For this report I calculated the volume per atom, density and formation energy of 10 crystals of three elements, using PBEsol in VASP, and the results are gathered in the table below. The mean atomic mass is fixed by the formula, so it is not one of the calculated results.

```
crystal   structure  volume per atom (Å³)  density (g/cm³)  formation energy (eV/atom)  mean atomic mass (u)
VGaO4          C2/m                 11.32              4.5                       -2.19                    31
Ca2AuO3        C2/m                 13.58              6.6                       -2.05                    54
CaHfAs2        R-3m                 22.00              7.0                       -1.16                    92
Sr2CaBi2      P-3m1                 37.50              5.6                       -0.87                   127
NaAgSe       P4/mmm                 22.93              5.1                       -0.50                    70
MoSiGe       Pmc2_1                 14.72              7.4                       -0.39                    66
Co2TeO         P3m1                 14.67              7.4                       -0.29                    65
Al6CoNi2      P-31m                 13.46              4.6                       -0.27                    38
Na6HgSn2       C2/m                 28.23              3.8                       -0.21                    64
HfSiC2        P-4m2                 12.93              7.4                        0.01                    58
```

Broadly speaking, the volume per atom and the mean atomic mass rise together, though there are some exceptions. One exception concerns Na6HgSn2 and CaHfAs2. The volume per atom is larger for Na6HgSn2 (28.23 Å³) than for CaHfAs2 (22.00 Å³), while the mean atomic mass of Na6HgSn2, at 64 u, is lower than that of CaHfAs2, at 92 u. Looking at the volume per atom, the two ends of the range are Sr2CaBi2 at 37.50 Å³ and VGaO4 at 11.32 Å³.